**Calculated maximum shift of a host atom, defect formation energy and outward shift of the neighbours for point defects in crystals that contain hafnium**

The table below lists the maximum shift of a host atom, defect formation energy and outward shift of the neighbours of 8 point defects in crystals that contain hafnium, all calculated with SevenNet-0 in SevenNet.

| crystal | crystal structure | defect | max. shift of a host atom (Å) | defect formation energy (eV) | mean outward shift of neighbours (Å) |
|---|---|---|---|---|---|
| MgHfTa2O8 | C2 | Ta vacancy (site 1 of 2), cell of 23 atoms | 0.5 | 15.7 | 0.465 |
| Mg2Hf3O8 | P6_3mc | Hf vacancy, cell of 25 atoms | 0.9 | 13.6 | 0.349 |
| SrHfO3 | cubic perovskite | Sr vacancy, cell of 39 atoms | 0.2 | 7.5 | 0.154 |
| HfTiPb2O6 | I4mm | O vacancy (next to 1 Hf), cell of 29 atoms | 0.3 | 5.0 | 0.306 |
| HfCdO3 | R3c | Cd vacancy, cell of 69 atoms | 0.2 | 3.3 | 0.167 |
| HfTaNbC3 | P3m1 | Ta-on-Hf antisite, cell of 24 atoms | 0.0 | 0.9 | -0.032 |
| Hf4TiC2N3 | R3m | Ti-on-Hf antisite (site 1 of 4), cell of 30 atoms | 0.1 | 0.3 | -0.028 |
| HfTi2 | P-3m1 | Ti-on-Hf antisite, cell of 24 atoms | 0.1 | 0.1 | -0.031 |

The maximum shift of a host atom ranges from 0.0 Å for the Ta-on-Hf antisite in HfTaNbC3 up to 0.9 Å for the Hf vacancy in Mg2Hf3O8. When we compare the maximum shift of a host atom with the outward shift of the neighbours, we see that a larger maximum shift of a host atom usually comes with a larger outward shift of the neighbours. This does not hold for the Hf vacancy in Mg2Hf3O8 and the Ta vacancy in MgHfTa2O8, though: the maximum shift of a host atom of the Hf vacancy in Mg2Hf3O8 is larger (0.9 Å compared with 0.5 Å), yet its outward shift of the neighbours is smaller than that of the Ta vacancy in MgHfTa2O8 (0.349 Å compared with 0.465 Å). The defects are neutral, and their energies refer to atoms exchanged with the pure elements.